The values of electron affinity, band gap and ionisation energy shown here for 10 sheets that contain sulfur were obtained from calculations with PBE0@PBE, run in GPAW. Structural relaxation was carried out in advance with PBE+D3(BJ), and the values were calculated for those structures.

```
crystal,form,electron affinity (eV),band gap (eV),ionisation energy (eV)
WS2,4 layers,3.5,2.17,5.65
Mo2Se3S,2 layers,3.2,2.22,5.39
MoS2,2 layers,3.6,2.43,6.00
Sb2S3,single layer,3.6,2.44,6.07
WMoS4,2 layers,3.5,2.44,5.94
ZrS2,3 layers,4.6,2.60,7.24
InS,"turned 180°, S over a hollow",4.2,2.70,6.86
HfS2,2 layers,4.5,2.71,7.22
SnS2,5 layers,4.7,2.89,7.56
NbS2Cl2,2 layers,3.1,3.13,6.27
```

Among these crystals, NbS2Cl2 has the largest band gap, 3.13 eV, and WS2 has the smallest, 2.17 eV. Crystals with a higher ionisation energy tend to have a larger band gap as well, though not in every case. The tendency does not hold for ZrS2 and NbS2Cl2. Although the ionisation energy of ZrS2 is higher (7.24 eV compared with 6.27 eV), its band gap of 2.60 eV is smaller than the 3.13 eV of NbS2Cl2. The 3 crystals that contain molybdenum have a mean band gap of 2.36 eV, compared with 2.66 eV for the others.